## Hydrogen interstitials in crystals that contain phosphorus: maximum shift of a host atom and defect formation energy

The table lists the maximum shift of a host atom and defect formation energy of 7 hydrogen interstitials in crystals that contain phosphorus, calculated with PET-OMat-S in UPET.

| crystal | crystal structure | defect | max. shift of a host atom (Å) | defect formation energy (eV) |
|---|---|---|---|---|
| Al4As3P | Amm2 | H interstitial, cell of 33 atoms | 0.56 | 1.4 |
| Al2AsP | P-4m2 | H interstitial, cell of 33 atoms | 0.58 | 1.3 |
| CaZn2P2 | P-3m1 | H interstitial, cell of 31 atoms | 0.64 | 1.3 |
| Ga2In2As3P | R3m | H interstitial, cell of 33 atoms | 0.56 | 1.0 |
| CaGa2P2 | P6_3/mmc | H interstitial, cell of 31 atoms | 0.26 | 1.0 |
| Ca3Zn2Cu2P4 | P-3m1 | H interstitial, cell of 45 atoms | 0.23 | 0.6 |
| TaNb3PN3 | Pm | H interstitial, cell of 33 atoms | 0.05 | 0.5 |

The defect formation energy is highest for the H interstitial in Al4As3P and lowest for the H interstitial in TaNb3PN3, with values of 1.4 eV and 0.5 eV. There is a general tendency for the defect formation energy to be higher in crystals where the maximum shift of a host atom is larger. The H interstitial in Al2AsP goes against this tendency. Its maximum shift of a host atom is larger than that of the H interstitial in Al4As3P (0.58 Å against 0.56 Å), yet its defect formation energy is lower (1.3 eV against 1.4 eV). The 3 crystals that contain arsenic have a mean defect formation energy of 1.2 eV, the others one of 0.8 eV.

The defects are neutral, and their energies are for atoms exchanged with the pure elements.